Calculated elastic constant C13 and lattice parameter c of crystals of space group P-31m that contain nitrogen

Listed here are the elastic constant C13 and lattice parameter c of 10 crystals of space group P-31m that contain nitrogen, as obtained from PBEsol calculations run in the unnamed code.

| crystal | C13 (GPa) | c (Å) |
|---|---|---|
| Ti6NO2 | 128.96 | 4.73 |
| Ta2N | 216.12 | 4.92 |
| Ta6CN2 | 206.12 | 4.91 |
| Nb6CN2 | 189.73 | 4.94 |
| Ti2N | 132.09 | 4.72 |
| Mn2FeC6N6 | 69.59 | 6.42 |
| Mo2N | 282.48 | 4.77 |
| Cr2N | 251.70 | 4.36 |
| V6CN2 | 188.94 | 4.49 |
| W2N | 322.99 | 4.79 |

The elastic constant C13 ranges from 69.59 GPa for Mn2FeC6N6 to 322.99 GPa for W2N. The elastic constant C13 does not follow the lattice parameter c in any clear way here. With a lattice parameter c of 4.73 Å for Ti6NO2 and 4.79 Å for W2N, the two are almost equal in lattice parameter c. Their elastic constant C13, however, differs clearly: 128.96 GPa against 322.99 GPa.